**Table of crystals of space group Pm with their density and formation energy**

I calculated the density and formation energy for 14 crystals of space group Pm with PBE, using the unnamed code, and put the results in the table below. The mean atomic mass is taken from the formula, not from any of the calculations.

```
crystal        density (g/cm³)  formation energy (eV/atom)  mean atomic mass (u)
NiCu3Sb3As5               6.91                        0.01                 82.44
ZrSi3Ge2C2                4.65                       -0.02                 43.10
Si5SnC6                   4.03                       -0.02                 27.60
HfSi5C6                   4.75                       -0.14                 32.58
In3SbAs2                  5.36                       -0.18                102.68
Al2Ga2SbAs3               4.46                       -0.33                 67.49
Zr3TiZnAl3                5.28                       -0.37                 58.48
TaNb3P4                   7.03                       -0.40                 72.95
Ni2PdRuSi2Ge2             7.81                       -0.43                 65.79
NiPt5Si5Ge               11.80                       -0.52                103.93
Pt6Si5Ge                 12.68                       -0.57                115.29
NiPdIr2Si4                9.64                       -0.61                 82.74
Zr2HfTiSi3Ge              6.80                       -0.81                 70.71
HfSi2N4                   5.57                       -1.00                 41.53
```

The highest density here belongs to Pt6Si5Ge, at 12.68 g/cm³. The lowest density belongs to Si5SnC6, at 4.03 g/cm³. Going up in mean atomic mass, the density mostly goes up as well: a higher mean atomic mass tends to come with a higher density. In3SbAs2 and Ni2PdRuSi2Ge2 go against it. The mean atomic mass of In3SbAs2 is higher than that of Ni2PdRuSi2Ge2 (102.68 u and 65.79 u), but the density of In3SbAs2 is lower: 5.36 g/cm³ compared with 7.81 g/cm³. For In3SbAs2 the atoms are heavier than for Ni2PdRuSi2Ge2, but the volume per atom is larger as well (31.820 Å³ against 13.987 Å³). Density is the ratio of mass to volume, and here the volume wins, so In3SbAs2 ends up less dense. A further case is Al2Ga2SbAs3 versus HfSi2N4: with 67.49 u against 41.53 u, Al2Ga2SbAs3 has a higher mean atomic mass, but with 4.46 g/cm³ against 5.57 g/cm³, its density is lower. Why is Al2Ga2SbAs3 less dense when its atoms are heavier? They take up more room, 25.108 Å³ per atom versus 12.385 Å³ for HfSi2N4, and with density being mean atomic mass divided by volume per atom, that's the whole story. For the 3 crystals that contain carbon, the mean density is 4.48 g/cm³. For all the others it is 7.58 g/cm³. In3SbAs2 and NiPt5Si5Ge have nearly the same mean atomic mass (102.68 u and 103.93 u), but clearly different values of density: 5.36 g/cm³ and 11.80 g/cm³.